What follows is a table of 10 crystals that contain phosphorus. The elastic constant C13 and shear modulus given for each were calculated in UPET 0.3.1 with PET-MAD-S 1.6.

\begin{tabular}{lrrr}
\hline
crystal & structure & C13 (GPa) & shear modulus (GPa) \\
\hline
Ge3Sn3P5N3 & P-6 & 16.86 & 29 \\
RbTi2PC & P4mm & 17.01 & 16 \\
BaCaGa4P4 & P-3m1 & 28.90 & 50 \\
Al2In4As5P & P3m1 & 32.46 & 30 \\
Al8SbAs3P4 & R3m & 34.01 & 41 \\
MgCd2AsP & P3m1 & 34.88 & 17 \\
Ga5Sb4P & I-4 & 37.89 & 34 \\
In5As2P2N & R3m & 39.73 & 29 \\
AlB2AsP2 & P3m1 & 46.24 & 87 \\
HfZnP2 & R3m & 48.27 & 18 \\
\hline
\end{tabular}

Of all the crystals in the table, HfZnP2 has the highest elastic constant C13, 48.27 GPa, and Ge3Sn3P5N3 the lowest, 16.86 GPa. In this set of crystals, knowing the shear modulus tells us little about the elastic constant C13. The two show no clear connection.